Using SevenNet 0.13.0 at the SevenNet-0 level, we obtain the change in volume per atom and distance to the site's neighbours of 15 point defects in crystals that contain nitrogen, listed in the table.

| crystal | crystal structure | defect | change in volume (%) | mean distance to neighbours (Å) |
|---|---|---|---|---|
| AlIn3N4 | P3m1 | Ge-doped, cell of 32 atoms | -2.0 | 1.925 |
| WMoN2 | P3m1 | 11.1% V | -0.6 | 2.012 |
| MgSnN2 | R3m | O-doped, cell of 28 atoms | -0.4 | 2.100 |
| ZrHf2TiN4 | I4/mmm | O-doped, cell of 32 atoms | 0.2 | 2.333 |
| SrSi6N8 | Imm2 | 6.25% C | 0.2 | 1.724 |
| Si3N4 | P31c | Al-doped, cell of 28 atoms | 1.6 | 1.841 |
| GaAl3N4 | Pmc2_1 | Sc-doped, cell of 32 atoms | 2.2 | 2.056 |
| B2PN | R3m | Si-doped, cell of 28 atoms | 2.3 | 1.758 |
| Nb3V2CN4 | Amm2 | 12.5% B | 2.5 | 2.288 |
| Hf8CN4 | R-3m | S-doped, cell of 26 atoms | 2.8 | 2.419 |
| TaWMoN3 | R3 | Bi-doped, cell of 24 atoms | 3.3 | 2.481 |
| AlGaIn2N4 | P3m1 | Cd-doped, cell of 32 atoms | 3.3 | 2.253 |
| Al5GaN6 | P3m1 | Si-doped, cell of 48 atoms | 3.5 | 2.292 |
| TiTaCN | R3m | Se-doped, cell of 28 atoms | 3.8 | 2.461 |
| Y2ScInN4 | Cm | 25% Ba | 5.2 | 2.626 |

Among the crystals, Y2ScInN4 with 25% Ba reaches the largest distance to the site's neighbours with 2.626 Å, while SrSi6N8 with 6.25% C shows the smallest distance to the site's neighbours with 1.724 Å. The table shows a tendency for the change in volume per atom to increase with the distance to the site's neighbours. A comparison of O-doped MgSnN2 and Si-doped B2PN runs against this tendency. O-doped MgSnN2 has the larger distance to the site's neighbours of the two (2.100 Å against 1.758 Å), while its change in volume per atom (-0.4 %) is smaller than that of Si-doped B2PN (2.3 %). Ge-doped AlIn3N4 and SrSi6N8 with 6.25% C also depart from the tendency. Ge-doped AlIn3N4 has the larger distance to the site's neighbours of the two, at 1.925 Å against 1.724 Å, yet its change in volume per atom of -2.0 % is smaller than the 0.2 % of SrSi6N8 with 6.25% C.